The change in volume per atom, distance to the site's neighbours and substitution energy shown here for 11 point defects in crystals that contain lithium are calculated values. MACE 0.3.16 was used, with MACE-MPA-0+D3(BJ) as the method.

| crystal | crystal structure | defect | change in volume (%) | mean distance to neighbours (Å) | substitution energy (eV) |
|---|---|---|---|---|---|
| LiC | Immm | Ga-doped, cell of 32 atoms | 2.6 | 1.845 | 2.99 |
| LiO | P6_3/mmc | Be-doped, cell of 32 atoms | 3.3 | 1.898 | -1.16 |
| Li5NbO5 | C2/m | Zn-doped, cell of 33 atoms | 1.0 | 2.105 | 2.20 |
| NaLiNb2Br12 | Pc | S-doped, cell of 32 atoms | -0.4 | 2.176 | 1.30 |
| NaLi4F5 | I4/mmm | Cd-doped, cell of 50 atoms | 2.6 | 2.218 | 3.32 |
| LiCl | rock salt | S-doped, cell of 54 atoms | 2.6 | 2.374 | 3.25 |
| LiCuAg6O4 | I222 | As-doped, cell of 24 atoms | 3.6 | 2.403 | 1.62 |
| Li16Nb2N8O | R-3 | Na-doped, cell of 27 atoms | 4.0 | 2.422 | 1.55 |
| LiNbO3 | R3c | Br-doped, cell of 40 atoms | 4.2 | 2.499 | 2.93 |
| Li5CuCl6 | P3m1 | Cd-doped, cell of 36 atoms | -0.3 | 2.555 | 2.93 |
| Cs2LiYCl6 | Fm-3m | Tl-doped, cell of 40 atoms | -1.1 | 3.623 | 2.35 |

Of all crystals in the table, Be-doped LiO has the lowest substitution energy (-1.16 eV) and Cd-doped NaLi4F5 the highest (3.32 eV). Between substitution energy and distance to the site's neighbours, no clear connection can be made out for these crystals. Averaged over the 5 crystals that contain oxygen, the substitution energy is 1.43 eV. For the remaining crystals, the average is 2.69 eV. The defects are neutral, and their energies refer to atoms exchanged with the pure elements.